Calculated c-axis product of resistivity and mean free path, formation energy, Fermi velocity and c-axis Drude plasma energy of crystals of three elements

Calculated with PBE in VASP 6.6.1, the c-axis product of resistivity and mean free path, formation energy, Fermi velocity and c-axis Drude plasma energy of 13 crystals of three elements are set out below.

| crystal | structure | c-axis product of resistivity and mean free path (×10⁻¹⁶ Ω m²) | formation energy (eV/atom) | mean Fermi velocity (×10⁵ m/s) | c-axis Drude plasma energy (eV) |
|---|---|---|---|---|---|
| CrMoC | P3m1 | 6.4 | −0.08 | 4.2 | 6.0 |
| NiIrRu | P3m1 | 6.6 | 0.07 | 3.6 | 5.8 |
| CoNi2Pd | R3m | 8.6 | 0.07 | 2.7 | 5.4 |
| Al2CoNi | R3m | 10.5 | −0.10 | 2.2 | 5.1 |
| Co2NiPd | P-6m2 | 10.6 | 0.09 | 3.0 | 5.2 |
| NiCuIr2 | P-6m2 | 12.1 | 0.09 | 2.3 | 3.2 |
| TiTaGe2 | R-3m | 14.9 | −0.21 | 4.0 | 3.9 |
| InAu2Sb | P-6m2 | 15.3 | −0.16 | 9.4 | 5.6 |
| FeNi2Pt | P3m1 | 17.3 | 0.00 | 2.6 | 3.9 |
| Al2NiRh | P3m1 | 19.0 | −0.27 | 3.8 | 3.3 |
| InNi2Sb | P-6m2 | 20.7 | −0.20 | 6.0 | 3.9 |
| HfTiC2 | R-3m | 23.4 | −0.91 | 5.8 | 3.6 |
| AlPtIr | P3m1 | 36.1 | −0.56 | 7.1 | 3.0 |

Where the c-axis product of resistivity and mean free path is larger, the c-axis Drude plasma energy is generally lower. The tendency does not hold for InNi2Sb and NiCuIr2. Here the crystal with the larger c-axis product of resistivity and mean free path, InNi2Sb (20.7 ×10⁻¹⁶ Ω m² against 12.1 ×10⁻¹⁶ Ω m²), has the higher c-axis Drude plasma energy (3.9 eV against 3.2 eV). The comparison of InAu2Sb with Al2CoNi gives a further exception. The c-axis product of resistivity and mean free path is 15.3 ×10⁻¹⁶ Ω m² for InAu2Sb and 10.5 ×10⁻¹⁶ Ω m² for Al2CoNi, so InAu2Sb has the larger c-axis product of resistivity and mean free path, yet its c-axis Drude plasma energy of 5.6 eV is higher than the value of 5.1 eV for Al2CoNi. The 3 crystals that contain aluminium have a mean c-axis product of resistivity and mean free path of 21.9 ×10⁻¹⁶ Ω m², against 13.6 ×10⁻¹⁶ Ω m² for the rest.